# Results for crystals that contain phosphorus: density and formation energy

We start with 17 crystals that contain phosphorus. Their density and formation energy were calculated with PBEsol in the unnamed plane-wave code, and the table shows the results.

```
crystal       structure  density (g/cm³)  formation energy (eV/atom)
AlGa4SbAs2P2         Cm            4.679                      -0.309
SrCaPI             Pmm2            2.873                      -1.155
B6PN5                Cm            3.391                      -0.847
Cd6As3P            R-3m            6.231                       0.123
RbCd4P3            R-3m            5.325                      -0.181
SrCuP          P6_3/mmc            5.025                      -0.858
MnCoP              Pnma            7.411                      -0.720
SbPO4            P2_1/m            4.415                      -1.911
NaCd4P3            R-3m            5.311                      -0.150
Mo3P              I-42m            9.306                      -0.422
AlGaP2Se8            C2            4.405                      -0.262
Ba8P4H2O         I4/mmm            4.811                      -1.130
Au4SiPbBi2P2       Amm2           10.136                       0.275
LiTaP3HO10           C2            3.287                      -2.012
GaP           rock salt            5.072                      -0.067
Ga2InAs2P          P3m1            5.112                      -0.259
MoP2               Pa-3            5.069                       0.220
```

As a rule, though not without exceptions, the crystals whose density is higher also have a higher formation energy. Mo3P and MoP2 are an example that does not fit. Although the density of Mo3P is higher (9.306 g/cm³, versus 5.069 g/cm³ for MoP2), its formation energy is lower (-0.422 eV/atom, versus 0.220 eV/atom). SbPO4 and AlGaP2Se8 have nearly the same density, 4.415 g/cm³ and 4.405 g/cm³, but clearly different values of formation energy: -1.911 eV/atom and -0.262 eV/atom.